Computed mean nearest-neighbour distance and surface energy of films with (111) faces

I calculated the mean nearest-neighbour distance and surface energy of 8 films with (111) faces with PET-OMat-S in UPET. The results are in the table.

```
crystal     crystal structure   film  mean nearest-neighbour distance (Å)  surface energy (J/m²)
GaFe3(111)         Cu3Au type  6.3 Å                                 2.53                    1.8
CuRu3(111)         Cu3Au type  6.5 Å                                 2.61                    1.9
HfRh3(111)         Cu3Au type  9.1 Å                                 2.70                    1.9
ZnPt3(111)         Cu3Au type  4.5 Å                                 2.72                    1.4
AuPd3(111)         Cu3Au type  4.5 Å                                 2.79                    1.2
Au(111)                   fcc  7.2 Å                                 2.94                    0.7
Sn(111)                   fcc  5.6 Å                                 3.21                    0.2
La3Sn(111)         Cu3Au type  8.7 Å                                 3.46                    0.7
```

Crystals with a higher surface energy mostly have a smaller mean nearest-neighbour distance, though not without exceptions. An exception is HfRh3(111): its surface energy is higher than that of GaFe3(111) (1.9 J/m² against 1.8 J/m²), yet its mean nearest-neighbour distance is larger (2.70 Å against 2.53 Å).